For 8 crystals that contain cadmium, the minimum direct gaps given below were calculated with LAK using VASP. All structures were taken after a relaxation with LDA. Unlike the other columns, the mean atomic mass comes directly from the formula, not from the calculations.

```
crystal      structure  mean atomic mass (u)  minimum direct gap (eV)
CaCdSi2O6         C2/c                 30.47                      4.9
MgZn2CdO4         P4mm                 41.43                      3.0
CdSe          wurtzite                 95.69                      1.6
Zn3Cd2Se2S3        R3m                 67.51                      2.1
Lu2CdS4         spinel                 84.37                      1.9
In2CdS4         spinel                 67.18                      2.7
V2ZnCdO7            C2                 35.61                      2.9
CdPbTeSe           R3m                131.55                      1.5
```

The minimum direct gap and the mean atomic mass tend to move in opposite directions: a larger minimum direct gap usually means a lower mean atomic mass. MgZn2CdO4 and V2ZnCdO7 go against this tendency: MgZn2CdO4 has the larger minimum direct gap (3.0 eV against 2.9 eV), yet its mean atomic mass, 41.43 u, is higher than that of V2ZnCdO7, 35.61 u. Of all entries, CaCdSi2O6 has the largest minimum direct gap (4.9 eV) and CdPbTeSe has the smallest (1.5 eV).